The table lists Young's modulus, maximum zone-centre phonon frequency without LO shift and bulk modulus for 11 crystals of three elements. All values were calculated with MACE-MPA-0 in MACE 0.3.16.

| crystal | Young's modulus (GPa) | max. phonon at Γ, no LO shift (cm⁻¹) | bulk modulus (GPa) |
|---|---|---|---|
| TaAgRu2 (Heusler) | 175.54 | 185.2 | 220.71 |
| FePd3Pt4 (P-4m2) | 197.79 | 213.9 | 218.23 |
| Mg4ZnS5 (I4/m) | 114.58 | 281.3 | 72.98 |
| Cr2AlCo (F-43m) | 207.65 | 326.5 | 142.26 |
| NbAl6W (Cmmm) | 248.47 | 368.0 | 158.51 |
| PdIrSi2 (P2_1/m) | 201.71 | 380.6 | 165.16 |
| Zr2VN3 (P-3m1) | 291.31 | 470.7 | 235.32 |
| Ta3AlC4 (C2/m) | 426.65 | 676.1 | 324.74 |
| ZnTeO4 (P2/c) | 136.38 | 693.2 | 115.62 |
| ScNbO4 (Pmc2_1) | 182.68 | 706.1 | 146.43 |
| NbAlO4 (Pmn2_1) | 112.66 | 988.1 | 122.47 |

The trend is positive. A higher bulk modulus usually comes with a higher Young's modulus. TaAgRu2 and Cr2AlCo form an exception. TaAgRu2 has a higher bulk modulus (220.71 GPa against 142.26 GPa). Its Young's modulus is lower all the same (175.54 GPa against 207.65 GPa). A mean Young's modulus of 143.91 GPa holds for the 3 crystals that contain oxygen. The remaining ones average 232.96 GPa. Ta3AlC4 has the highest Young's modulus in the table: 426.65 GPa. NbAlO4 has the lowest: 112.66 GPa.